Comparison of ionisation energy, band gap and electron affinity across films that contain germanium

Calculations with LDA in VASP 6.6.1 were carried out for 11 films that contain germanium, and the resulting ionisation energy, band gap and electron affinity are tabulated below.

| crystal | crystal structure | film | ionisation energy (eV) | band gap (eV) | electron affinity (eV) |
|---|---|---|---|---|---|
| SiGe3(11-20) | R3m | 12.0 Å, H-capped | 4.478 | 0.805 | 3.67 |
| Mg2Ge(110) | antifluorite | 13.5 Å | 4.024 | 0.351 | 3.67 |
| MgGeN2(100) | Pna2_1 | 8.2 Å | 5.119 | 1.382 | 3.74 |
| GeSn(10-10) | wurtzite | 7.4 Å, H-capped | 4.608 | 0.763 | 3.85 |
| SiGeN2O(100) | P2_1 | 14.3 Å | 7.029 | 3.125 | 3.90 |
| Ge5Te4S(010) | Cm | 4.1 Å | 4.708 | 0.462 | 4.25 |
| GeSn2C(11-20) | R3m | 3.9 Å | 4.771 | 0.485 | 4.29 |
| Si3GeSnC3(11-20) | P3m1 | 6.7 Å | 4.801 | 0.369 | 4.43 |
| Ge2SiN4(010) | P2_1/m | 4.5 Å | 6.271 | 0.545 | 5.73 |
| Ge3N4(0001) | P6_3/m | 4.6 Å | 6.405 | 0.455 | 5.95 |
| GeO2(101) | – | 7 Å, O at the surface | 7.771 | 1.185 | 6.59 |

A tendency can be seen in the table: where the electron affinity is larger, the ionisation energy is usually higher too. An exception to this is found in Ge5Te4S(010) and MgGeN2(100). The electron affinity of Ge5Te4S(010) is larger (4.25 eV against 3.74 eV), yet its ionisation energy is lower, at 4.708 eV compared with 5.119 eV.